Table of density of states near the Fermi level and maximum shift of a host atom for point defects in crystals that contain copper

For 17 point defects in crystals that contain copper, density of states near the Fermi level and maximum shift of a host atom were calculated with PBE using the unnamed plane-wave code. The results are listed below.

| crystal | crystal structure | defect | DOS within 0.4 eV of the Fermi level (states/eV per atom) | max. shift of a host atom (Å) |
|---|---|---|---|---|
| Zr5CuSn3 | P6_3/mcm | Cu interstitial, cell of 37 atoms | 0.7 | 1.07 |
| Al3NiCu2 | P2/m | Al vacancy (next to 6 Cu and 2 Ni), cell of 23 atoms | 0.3 | 0.39 |
| LaCu2Ge2 | I4/mmm | La-on-Cu antisite, cell of 25 atoms | 0.3 | 0.31 |
| LiZrNbCu | Pmm2 | Zr-on-Li antisite (next to 2 Cu, 2 Li, 6 Nb and 1 Zr), cell of 32 atoms | 0.9 | 0.27 |
| Cu3AuSn4 | P2/m | Sn-on-Cu antisite (site 1 of 3), cell of 32 atoms | 0.4 | 0.23 |
| CuO | P4_2/mmc | Cu vacancy, cell of 31 atoms | 0.5 | 0.21 |
| CaCu5 | P6/mmm | Ca vacancy, cell of 35 atoms | 0.4 | 0.21 |
| SrCu4As2 | R-3m | Cu vacancy (next to 4 As and 6 Cu), cell of 27 atoms | 0.2 | 0.16 |
| Sr2CuO3 | Immm | O vacancy (next to 2 Cu), cell of 29 atoms | 0.1 | 0.16 |
| CuBi | NiAs type | Cu-on-Bi antisite, cell of 32 atoms | 0.4 | 0.14 |
| CuAsS | Pnma | Cu interstitial, cell of 25 atoms | 0.2 | 0.14 |
| GaCuS2 | Pmn2_1 | Cu vacancy, cell of 31 atoms | 0.1 | 0.11 |
| Al4NiCu2 | R3m | Ni-on-Al antisite (site 3 of 4), cell of 28 atoms | 0.5 | 0.10 |
| CuAg2Mo2 | I4mm | Ag-on-Cu antisite, cell of 25 atoms | 0.8 | 0.07 |
| Cu3AgPt | R3m | Pt vacancy, cell of 34 atoms | 0.4 | 0.07 |
| ZnNiCu2 | P4/mmm | Zn-on-Ni antisite, cell of 32 atoms | 0.3 | 0.06 |
| AlCu | R-3m | Al vacancy, cell of 31 atoms | 0.4 | 0.06 |

Density of states near the Fermi level does not follow maximum shift of a host atom in any clear way across this table.